# Crystals that contain silicon: effective hole mass and band gap

The following table gives effective hole mass and band gap for 7 crystals that contain silicon, as calculated by Quantum ESPRESSO 7.5 at the PBE level.

```
crystal       structure  hole mass (mₑ)  band gap (eV)
Li2MgSi2O6          R-3            2.78          3.526
Zr2HfSiO8         I-4m2            7.33          4.138
GeSiC2           P6_3mc            0.54          1.842
Hf2TiSiO8          Cmm2            2.42          2.154
NaLiSi2Ge2N6         Cm            1.62          3.335
TiSi2SnO8          Pmmm            1.79          1.377
Cu2SiPbSe4          I-4            0.58          0.660
```

Of all entries, Zr2HfSiO8 has the largest band gap, at 4.138 eV, and Cu2SiPbSe4 the smallest, at 0.660 eV. The data show a general tendency for band gap to increase as effective hole mass increases. One exception: effective hole mass is 2.42 mₑ for Hf2TiSiO8 and 1.62 mₑ for NaLiSi2Ge2N6, while band gap is 2.154 eV for Hf2TiSiO8 and 3.335 eV for NaLiSi2Ge2N6, so the band gap of Hf2TiSiO8 is smaller despite its larger effective hole mass.

Band gaps calculated with PBE are usually smaller than measured ones.